**Elastic constant C13, minimum optical phonon frequency and elastic constant C33 for crystals of space group I-4**

This table holds calculated elastic constant C13, minimum optical phonon frequency and elastic constant C33 for 16 crystals of space group I-4. The method is PET-OMat-S, and the program is UPET.

| crystal | C13 (GPa) | min. optical phonon at Γ (cm⁻¹) | C33 (GPa) |
|---|---|---|---|
| Mg2SiSnN4 | 119 | 220.5 | 178.8 |
| Sc2AlGaN4 | 131 | 220.5 | 193.4 |
| SiGe5N8 | 149 | 152.8 | 280.6 |
| Si5PbN8 | 166 | 126.0 | 306.8 |
| GeSn5N8 | 72 | 79.2 | 120.3 |
| HfMo2SiO8 | 131 | 73.9 | 381.6 |
| AlGa4Sb5 | 33 | 67.5 | 75.1 |
| Zn2GeSnAs4 | 40 | 62.7 | 84.9 |
| ZnCu2GeSe4 | 49 | 60.3 | 83.8 |
| Be4HgTe5 | 38 | 56.8 | 81.1 |
| MgCu2GeTe4 | 37 | 50.9 | 60.6 |
| CdCuAgSnSe4 | 42 | 34.7 | 59.9 |
| AlInAg2Te4 | 33 | 30.0 | 49.0 |
| HfGe5Pb4 | 35 | 28.6 | 49.7 |
| NaAl2AgTe4 | 29 | 27.8 | 35.1 |
| Hg2GeSnAs4 | 43 | 20.2 | 69.4 |

- The 5 entries that contain nitrogen average 159.8 cm⁻¹ in minimum optical phonon frequency, against 46.7 cm⁻¹ for all other entries.
- By and large, the crystals with the higher elastic constant C33 are also those with the higher minimum optical phonon frequency.
- Compare HfMo2SiO8 with Mg2SiSnN4. With 381.6 GPa, HfMo2SiO8 has the higher elastic constant C33 (against 178.8 GPa), yet its minimum optical phonon frequency of 73.9 cm⁻¹ is lower than the 220.5 cm⁻¹ of Mg2SiSnN4.
- The tendency also fails for Hg2GeSnAs4 and AlInAg2Te4. Although the elastic constant C33 of Hg2GeSnAs4 is higher (69.4 GPa against 49.0 GPa), its minimum optical phonon frequency is lower (20.2 cm⁻¹ against 30.0 cm⁻¹).